## Point defects in crystals that contain silicon, with calculated gap between filled and empty levels and maximum atomic spin moment

For 7 point defects in crystals that contain silicon, the gap between filled and empty levels and maximum atomic spin moment were calculated with vdW-DF, using SIESTA. The results are given in the following table. The structures used were those relaxed previously with PBEsol, a separate method.

```
crystal    crystal structure                                      defect  gap between filled and empty levels (eV)  max. spin moment of an atom (μB)
Si3N4                 P6_3/m                Si vacancy, cell of 27 atoms                                     0.000                               0.9
Mg2SiGeN4               P2_1                   S-doped, cell of 32 atoms                                     0.106                               0.3
ZnSiN2                   R3m  N vacancy (next to 1 Si), cell of 27 atoms                                     0.115                               0.2
Al2SiO5                  P-1  Si vacancy (site 1 of 2), cell of 31 atoms                                     0.252                               0.9
ScInSi2O7                 C2                                     4.76% N                                     0.872                               0.8
Hf2SiGeO8              I-4m2                                     3.12% N                                     0.988                               0.8
HfSi3O8                 C2/m                                     6.25% N                                     1.369                               0.8
```

A plot of the gap between filled and empty levels against the maximum atomic spin moment for these crystals would show no clear trend. For the 4 entries that contain oxygen, the mean gap between filled and empty levels comes to 0.870 eV. The rest of the table averages 0.074 eV.